The following table gives calculated values of density of states near the Fermi level, outward shift of the neighbours, defect formation energy and maximum shift of a host atom for 16 point defects in crystals that contain sulfur. All values were obtained with PBE+D3(BJ) in VASP.

| crystal | crystal structure | defect | DOS within 0.4 eV of the Fermi level (states/eV per atom) | mean outward shift of neighbours (Å) | defect formation energy (eV) | max. shift of a host atom (Å) |
|---|---|---|---|---|---|---|
| NbMo2SnS8 | P-6m2 | Mo vacancy, cell of 35 atoms | 0.4 | 0.187 | 6.2 | 0.47 |
| NbSeS | P6_3mc | S vacancy, cell of 23 atoms | 0.6 | 0.181 | 3.0 | 0.36 |
| Pt2TeSe2S | Pm | Pt vacancy (next to 2 S, 3 Se and 1 Te), cell of 23 atoms | 0.3 | 0.096 | 1.9 | 0.34 |
| TaWSeS3 | P3m1 | S-on-W antisite, cell of 24 atoms | 0.5 | 0.072 | 5.3 | 0.14 |
| TaNbSeS3 | P3m1 | Nb vacancy, cell of 23 atoms | 0.6 | 0.069 | 5.9 | 0.08 |
| NbMoS4 | P-6m2 | Mo vacancy, cell of 23 atoms | 0.7 | 0.043 | 6.9 | 0.06 |
| Pt3Se5S | P3m1 | Se-on-S antisite, cell of 36 atoms | 0.2 | 0.040 | 0.0 | 0.09 |
| TaWSe2S2 | P3m1 | Ta vacancy, cell of 23 atoms | 0.3 | 0.026 | 4.4 | 0.14 |
| TiMoSe3S | P3m1 | Se vacancy (site 5 of 6), cell of 35 atoms | 0.4 | 0.019 | 3.3 | 0.09 |
| Hf2TeSe2S | P3m1 | Se vacancy (site 2 of 2), cell of 23 atoms | 0.3 | -0.001 | 4.0 | 0.05 |
| ReMo3S8 | Pmm2 | Re-on-Mo antisite (site 1 of 3), cell of 24 atoms | 0.2 | -0.009 | 1.6 | 0.08 |
| TiMoS4 | P-6m2 | S vacancy (next to 3 Mo), cell of 23 atoms | 0.3 | -0.016 | 3.5 | 0.08 |
| TaSnS4 | P-3m1 | Sn vacancy, cell of 23 atoms | 0.6 | -0.023 | 5.1 | 0.02 |
| NbWMo2S8 | Pmm2 | S vacancy (next to 2 Mo and 1 Nb), cell of 23 atoms | 0.2 | -0.023 | 3.1 | 0.05 |
| TiSeS | P-3m1 | Ti vacancy (next to 6 Se), cell of 23 atoms | 0.5 | -0.049 | 5.8 | 0.06 |
| Sn2TeSeS2 | P3m1 | Sn vacancy (next to 3 S and 3 Te), cell of 23 atoms | 0.2 | -0.188 | 2.1 | 0.87 |

As a rule, though with some exceptions, the crystals with a higher defect formation energy are also those with a higher density of states near the Fermi level. The Ta vacancy in TaWSe2S2 departs from this trend. Its defect formation energy is higher than that of the S vacancy in NbSeS (4.4 eV against 3.0 eV), yet its density of states near the Fermi level is lower (0.3 states/eV per atom against 0.6 states/eV per atom).

Another such case is that of the Mo vacancy in NbMo2SnS8 and the Sn vacancy in TaSnS4. The defect formation energy of the Mo vacancy in NbMo2SnS8, 6.2 eV, is higher than that of the Sn vacancy in TaSnS4, 5.1 eV, whereas the density of states near the Fermi level of the Mo vacancy in NbMo2SnS8 (0.4 states/eV per atom) is lower than that of the Sn vacancy in TaSnS4 (0.6 states/eV per atom). The mean defect formation energy is 5.2 eV among the 4 crystals that contain tantalum and 3.5 eV among those that do not. Within this set, the highest defect formation energy belongs to the Mo vacancy in NbMoS4 (6.9 eV), while the lowest defect formation energy is found for the Se-on-S antisite in Pt3Se5S (0.0 eV).

All defects are taken to be neutral. Their energies are given for atoms exchanged with the pure elements.